**Mean nearest-neighbour distance, formation energy and density for crystals that contain copper: calculated values**

For 10 crystals that contain copper, the mean nearest-neighbour distance, formation energy and density were calculated with LDA, using GPAW 26.7.0, and are collected in the following table. Unlike the other columns, the mean atomic mass follows from the formula and not from the calculations.

| crystal | mean nearest-neighbour distance (Å) | formation energy (eV/atom) | mean atomic mass (u) | density (g/cm³) |
|---|---|---|---|---|
| VCu3Se4 (P-43m) | 2.3402 | -0.4544 | 69.7 | 5.751 |
| Cu2NF (P-4m2) | 1.9079 | -0.2795 | 40.0 | 6.067 |
| CuI (wurtzite) | 2.5483 | -0.3780 | 95.2 | 6.187 |
| InCuO2 (P6_3/mmc) | 1.8962 | -1.3505 | 52.6 | 6.622 |
| BaSrCu2Ge6 (Amm2) | 2.6121 | -0.4085 | 78.8 | 6.714 |
| Ga4CuRu (Pmmm) | 2.5224 | -0.1510 | 73.9 | 8.229 |
| FeCu3 (Cu3Au type) | 2.5030 | 0.2481 | 61.6 | 9.228 |
| CuPbO2 (P4/mmm) | 2.1030 | -0.9251 | 75.7 | 9.692 |
| NiCu (R-3m) | 2.4449 | 0.0055 | 61.1 | 9.743 |
| CuMo (WC type) | 2.6225 | 0.3399 | 79.7 | 9.976 |

Of all crystals listed, CuMo has the largest mean nearest-neighbour distance, at 2.6225 Å, and InCuO2 the smallest, at 1.8962 Å. A tendency can be seen for the mean nearest-neighbour distance to be larger where the mean atomic mass is higher. This does not hold for CuPbO2 and FeCu3. The mean atomic mass of CuPbO2 is higher (75.7 u against 61.6 u), but its mean nearest-neighbour distance is smaller, at 2.1030 Å against 2.5030 Å.